VASP 6.6.1 calculations at the PBE level gave the volume per atom and density of 7 crystals that contain lanthanum shown in the table.

| crystal | volume per atom (Å³) | density (g/cm³) |
|---|---|---|
| La2Zr2O (P4/mmm) | 33.6 | 4.71 |
| LaZrO3F (P2/m) | 13.5 | 6.08 |
| LaTe (rock salt) | 34.1 | 6.49 |
| La3Te4 (I-43d) | 32.4 | 6.79 |
| LaPdSb4 (P4/mmm) | 29.1 | 6.98 |
| LaCuSb2 (P4/nmm) | 25.2 | 7.34 |
| La2Os (CdI2 type) | 34.1 | 7.61 |

No clear relation between the volume per atom and the density can be seen in this table. The relation used here is that density is the mean atomic mass divided by the volume per atom, times 1.6605 when the mass is in u, the volume in Å³ and the density in g/cm³. Although La2Zr2O and LaTe are close in volume per atom, at 33.6 Å³ and 34.1 Å³, their density values of 4.71 g/cm³ and 6.49 g/cm³ are clearly different.